Films with (010) faces that contain phosphorus and their calculated band gap and electron affinity

In this exercise we examine 7 films with (010) faces that contain phosphorus. The table reports their band gap and electron affinity, each calculated with LDA as implemented in CP2K 2026.2. The crystal structures used here had previously been relaxed with PBEsol.

\begin{tabular}{lrrrr}
\hline
crystal & crystal structure & film & band gap (eV) & electron affinity (eV) \\
\hline
Al6As5P(010) & Cm & 12.0 Å & 1.01 & 4.44 \\
Al5InAs3P3(010) & Cm & 6.0 Å & 0.36 & 5.16 \\
Ga3In2As3P2(010) & Imm2 & 8.1 Å & 0.78 & 4.22 \\
Al2GaIn3As3P3(010) & Cm & 6.1 Å & 0.44 & 4.89 \\
Ga5SbAs2P2(010) & Cm & 4.0 Å & 1.50 & 3.84 \\
Ga4InAs2P3(010) & Cm & 7.9 Å & 1.04 & 4.20 \\
Ga2In2BiP3(010) & Cm & 8.2 Å & 0.94 & 4.02 \\
\hline
\end{tabular}

Of the crystals in the table, Al5InAs3P3(010) has the largest electron affinity, at 5.16 eV, and Ga5SbAs2P2(010) the smallest, at 3.84 eV. In most cases, the crystals whose electron affinity is larger are those whose band gap is smaller. Consider, as a counterexample, Al6As5P(010) and Ga3In2As3P2(010). The electron affinity is 4.44 eV for Al6As5P(010) and 4.22 eV for Ga3In2As3P2(010), whereas the band gap is 1.01 eV and 0.78 eV, so the band gap of Al6As5P(010) is larger despite its larger electron affinity. Averaged over the 3 crystals that contain aluminium, the electron affinity is 4.83 eV. For the remaining crystals the mean is 4.07 eV.